Poisson's ratio, longitudinal speed of sound, Debye temperature and formation energy computed for a set of crystals that contain chromium

Below are calculated Poisson's ratio, longitudinal speed of sound, Debye temperature and formation energy for 9 crystals that contain chromium. The method throughout is PBEsol, and the code is the unnamed code.

```
crystal     structure  Poisson's ratio  longitudinal speed of sound (km/s)  elastic Debye temperature (K)  formation energy (eV/atom)
MgCr2O4      I4_1/amd           0.3496                               7.620                         566.11                       -2.24
K2CrO4           Cmcm           0.3104                               4.255                         285.35                       -2.04
ZnCr2O4      I4_1/amd           0.3511                               7.165                         531.77                       -1.89
Ti2CrN3          C2/m           0.2427                               9.587                         888.98                       -1.45
Ta4Cr3RuN4       I4mm           0.2673                               6.604                         552.94                       -0.84
Cr3B2          P4/mbm           0.2240                               9.493                         907.21                       -0.48
CrSi2          P6_422           0.1864                               9.168                         825.59                       -0.47
CrMo3C2N2       P-6m2           0.2240                               9.102                         843.72                       -0.37
Cr2Ga          I4/mmm           0.2848                               6.650                         527.58                       -0.06
```

Where the formation energy is higher, the Poisson's ratio is usually lower. An exception to watch for is Cr2Ga. Its formation energy of -0.06 eV/atom is above the -0.48 eV/atom of Cr3B2, and still its Poisson's ratio (0.2848) is higher than that of Cr3B2 (0.2240).